Table of formation energy, estimated Vickers hardness and Poisson's ratio for crystals of four elements

Here are 6 crystals of four elements with their formation energy, estimated Vickers hardness and Poisson's ratio. Every value comes from an LDA calculation run in SIESTA.

```
crystal     structure  formation energy (eV/atom)  estimated Vickers hardness (GPa)  Poisson's ratio
AlGaPN           Pmm2                      -0.695                              9.97             0.27
GaInAsN          P3m1                      -0.273                              6.11             0.31
Ga2InAs2P        P3m1                      -0.262                              5.90             0.27
AlGaSbP          Pmm2                      -0.250                              5.85             0.26
Al2GaSb2As       P3m1                      -0.218                              5.17             0.26
AlIn2Sb2P       I-4m2                      -0.128                              4.29             0.28
```

Of all the crystals here, AlGaPN has the highest estimated Vickers hardness (9.97 GPa) and AlIn2Sb2P the lowest (4.29 GPa). Sorting by estimated Vickers hardness gives exactly the reverse of the order by formation energy, without a single exception.